**Sheets that contain molybdenum compared by band gap and mean nearest-neighbour distance**

I ran r2SCAN+D3(BJ) calculations in VASP for 12 sheets that contain molybdenum, and the table collects the resulting band gap and mean nearest-neighbour distance.

| crystal | form | band gap (eV) | mean nearest-neighbour distance (Å) |
|---|---|---|---|
| W3MoSeS7 | single layer | 1.8 | 2.413 |
| W3MoTeS7 | single layer | 1.8 | 2.426 |
| W2Mo2Se3S5 | single layer | 1.8 | 2.431 |
| W2MoSe3S3 | single layer | 1.8 | 2.442 |
| WMo3Se4S4 | single layer | 1.7 | 2.444 |
| Mo4Te2SeS5 | single layer | 1.5 | 2.460 |
| WMo3Se7S | 2 layers | 1.3 | 2.494 |
| ReMoSe4 | single layer | 0.0 | 2.508 |
| MoTeS | 4 layers | 0.0 | 2.519 |
| MoSe2 | 5 layers | 1.1 | 2.527 |
| WMo2Se6 | single layer | 1.6 | 2.527 |
| TiMoTe4 | single layer | 0.0 | 2.740 |

TiMoTe4 has the largest mean nearest-neighbour distance here (2.740 Å), while W3MoSeS7 sits at the other end with 2.413 Å. The mean nearest-neighbour distance and the band gap largely move against each other: the larger the one, the smaller the other, as a rule. WMo2Se6 and ReMoSe4 break the pattern. With 2.527 Å, WMo2Se6 has the larger mean nearest-neighbour distance (against 2.508 Å for ReMoSe4), while its band gap of 1.6 eV is larger than the 0.0 eV of ReMoSe4.